## Computed elastic constant C33, elastic constant C13 and elastic constant C44 for a set of crystals of three elements

The following table holds results for 17 crystals of three elements, namely their elastic constant C33, elastic constant C13 and elastic constant C44. These were computed with PET-OMat-S in UPET.

| crystal | C33 (GPa) | C13 (GPa) | C44 (GPa) |
|---|---|---|---|
| Na6CS (P-6m2) | 43.65 | 10 | 7 |
| AlGa5Sb6 (P31m) | 94.18 | 19 | 24 |
| YInN2 (P4/mmm) | 264.74 | 90 | 99 |
| Zr2Nb3N5 (P-6m2) | 631.14 | 140 | 145 |
| PtW2Ge5 (P4/mmm) | 153.45 | 133 | 7 |
| Ga7SbAs6 (I-4m2) | 89.52 | 40 | 46 |
| Mn3FeCo12 (P4/mmm) | 251.48 | 91 | 217 |
| Co2NiCu (R-3m) | 337.63 | 98 | 68 |
| SnPbTe2 (R-3m) | 53.13 | 32 | 34 |
| TiVGe (P4/nmm) | 290.42 | 92 | 77 |
| Ti2Al2Cu (R3m) | 216.68 | 62 | 36 |
| Co2RuSi6 (I4/mmm) | 213.75 | 144 | 81 |
| Ga4In3P7 (R3m) | 140.73 | 33 | 34 |
| ZrTaC (P3m1) | 329.21 | 88 | 47 |
| Al4SbAs3 (P3m1) | 126.24 | 31 | 30 |
| HfTiGe (R3m) | 170.67 | 80 | 73 |
| Rb3Ag3As2 (R-3m) | 37.11 | 16 | 8 |

In this table, a higher elastic constant C13 mostly goes along with a higher elastic constant C33. One exception is PtW2Ge5 compared with ZrTaC: its elastic constant C13 is higher, 133 GPa against 88 GPa, but its elastic constant C33 of 153.45 GPa is lower than the 329.21 GPa of ZrTaC.